**Table of net spin moment per atom, formation energy, degree of spin polarisation near the Fermi level and mean nearest-neighbour distance: crystals of two elements**

The following 6 crystals of two elements were calculated with PBE in VASP 6.6.1, and the table reports their net spin moment per atom, formation energy, degree of spin polarisation near the Fermi level and mean nearest-neighbour distance.

| crystal | net moment per atom (μB) | formation energy (eV/atom) | degree of spin polarisation (%) | mean nearest-neighbour distance (Å) |
|---|---|---|---|---|
| Fe3Co2 (P4/mmm) | 2.30 | -0.06 | 39.5 | 2.46 |
| Fe2Pd (P-3m1) | 1.97 | 0.08 | 74.1 | 2.62 |
| Fe3Ni2 (R-3m) | 1.86 | 0.04 | 69.8 | 2.44 |
| Fe3Si (Cu3Au type) | 1.55 | -0.26 | 63.6 | 2.52 |
| Fe4P (P-43m) | 1.53 | 0.52 | 23.7 | 2.10 |
| TiCo3 (I4/mmm) | 0.76 | -0.20 | 67.9 | 2.54 |

The mean nearest-neighbour distances range from 2.10 Å for Fe4P to 2.62 Å for Fe2Pd. The mean nearest-neighbour distances and degrees of spin polarisation near the Fermi level broadly follow each other: where the mean nearest-neighbour distance is larger, the degree of spin polarisation near the Fermi level is mostly higher too. One departure concerns Fe3Si and Fe3Ni2. The mean nearest-neighbour distance is 2.52 Å for Fe3Si and 2.44 Å for Fe3Ni2, while the degree of spin polarisation near the Fermi level is 63.6 % and 69.8 % respectively, so the degree of spin polarisation near the Fermi level of Fe3Si is lower despite the larger mean nearest-neighbour distance. Fe3Co2 and Fe3Ni2 have nearly the same mean nearest-neighbour distance (2.46 Å and 2.44 Å) but clearly different degrees of spin polarisation near the Fermi level (39.5 % and 69.8 %).